Debye temperature, volume per atom and shear modulus across crystals that contain chromium

For 15 crystals that contain chromium, the Debye temperature, volume per atom and shear modulus were calculated with PET-OMat-S. The calculations were run in UPET 0.3.1, and the results are collected in the table below. Whether each of these crystals can actually be made is not shown by such calculations. Some are known only on paper.

| crystal | structure | elastic Debye temperature (K) | volume per atom (Å³) | shear modulus (GPa) |
|---|---|---|---|---|
| TiCr2Ga5 | I4/mmm | 367.85 | 15.2 | 52.6 |
| CrPd3Pt | Cm | 307.24 | 14.9 | 65.5 |
| CrW | Cmmm | 410.33 | 14.1 | 123.8 |
| MgCr4Ga | P4/nmm | 449.01 | 13.5 | 65.3 |
| NbCrWSi6 | I4mm | 630.80 | 13.5 | 141.9 |
| Cr4GaInC2 | P-6m2 | 511.88 | 12.0 | 91.0 |
| Ta2CrWN2 | P4mm | 482.66 | 11.9 | 160.6 |
| Cr3Si | Pm-3n | 682.89 | 11.5 | 144.7 |
| NbCr2MoN2 | P4mm | 618.07 | 11.0 | 138.1 |
| HfCrN2 | P-3m1 | 525.86 | 10.7 | 122.8 |
| Hf2TiCrN4 | P2/m | 549.52 | 10.5 | 134.3 |
| TiCrWN3 | P-3m1 | 481.28 | 9.5 | 87.6 |
| VCrW2N4 | P2/m | 688.42 | 9.4 | 226.2 |
| Li2CrCoO4 | C2/m | 631.27 | 8.7 | 69.2 |
| VCr3B3C | Amm2 | 923.63 | 8.3 | 202.1 |

The volume per atom ranges from 8.3 Å³ for VCr3B3C to 15.2 Å³ for TiCr2Ga5. The volume per atom and the Debye temperature tend to move in opposite directions. The tendency does not hold for NbCrWSi6 and TiCrWN3: NbCrWSi6 has the larger volume per atom, 13.5 Å³ against 9.5 Å³, but a higher Debye temperature, 630.80 K against 481.28 K. The tendency is broken once more by Cr3Si in comparison with Hf2TiCrN4. Of the two, Cr3Si shows the larger volume per atom, 11.5 Å³ as opposed to 10.5 Å³. Its Debye temperature of 682.89 K is higher than that of Hf2TiCrN4, which is 549.52 K. The mean volume per atom is 13.6 Å³ for the 3 crystals that contain gallium. It is 11.2 Å³ for all other crystals in the table.